## Silicon vacancies: outward shift of the neighbours and maximum shift of a host atom

Here we look at 11 silicon vacancies. For each one, Tersoff calculations in LAMMPS gave the outward shift of the neighbours and maximum shift of a host atom shown in the table.

```
crystal  crystal structure                                                                             defect  mean outward shift of neighbours (Å)  max. shift of a host atom (Å)
Si7Ge3                  Cm                                         Si vacancy (site 1 of 7), cell of 29 atoms                                −0.447                          1.154
SiO2                    C2                                         Si vacancy (site 1 of 2), cell of 35 atoms                                −0.061                          0.836
SiGe                  Imm2                                         Si vacancy (site 3 of 5), cell of 31 atoms                                 0.175                          0.266
Si3Ge                  R3m                               Si vacancy (next to 1 Ge and 3 Si), cell of 27 atoms                                 0.223                          0.254
SiGe7                 Pmm2                Si vacancy, +3% biaxial strain in the (100) plane, cell of 31 atoms                                 0.231                          0.247
Si5Ge3                Pmm2                                         Si vacancy (site 5 of 5), cell of 31 atoms                                 0.222                          0.224
SiGe3                   Cm                                         Si vacancy (site 3 of 3), cell of 35 atoms                                 0.164                          0.211
SiGe5                I-4m2                                                       Si vacancy, cell of 29 atoms                                 0.146                          0.146
Si2Ge                 P3m1                                         Si vacancy (site 8 of 8), cell of 47 atoms                                 0.110                          0.136
SiGe2                 C2/m                                        Si vacancy (next to 4 Ge), cell of 23 atoms                                 0.101                          0.117
SiC                   Amm2  Si vacancy (next to 3 C), +3% biaxial strain in the (001) plane, cell of 31 atoms                                 0.073                          0.108
```

Among these crystals, the Si vacancy in Si7Ge3 has the smallest outward shift of the neighbours (−0.447 Å) and the Si vacancy in SiGe7 the largest (0.231 Å). There is no clear tendency between maximum shift of a host atom and outward shift of the neighbours among these crystals.